VASP was used to calculate maximum atomic spin moments at the rev-vdW-DF2 level for 8 crystals that contain tin, and the table reports the values obtained. Prior to these calculations, all structures were relaxed with PBE+D3(BJ). The mean atomic mass follows from the chemical formula and is therefore not an output of the calculations.

| crystal | max. spin moment of an atom (μB) | mean atomic mass (u) |
|---|---|---|
| ReSnTe2S2 (P-6m2) | 0.000 | 104 |
| VSnSe2S2 (P3m1) | 1.123 | 65 |
| VSnS4 (P-3m1) | 1.084 | 50 |
| VSn2Se6 (P-3m1) | 1.406 | 85 |
| VSnTe4 (P2/m) | 0.985 | 113 |
| VSnSe4 (P2/m) | 0.896 | 81 |
| NbVSnS6 (Cm) | 0.661 | 51 |
| VSnSe4 (P-3m1) | 1.288 | 81 |

Of all entries, VSn2Se6 has the largest maximum atomic spin moment, 1.406 μB, and ReSnTe2S2 the smallest, 0.000 μB. The values of maximum atomic spin moment and mean atomic mass in the table are not related in a clear way. Of the crystals in the table, 4 contain selenium. Their mean maximum atomic spin moment is 1.178 μB, compared with 0.682 μB for the others.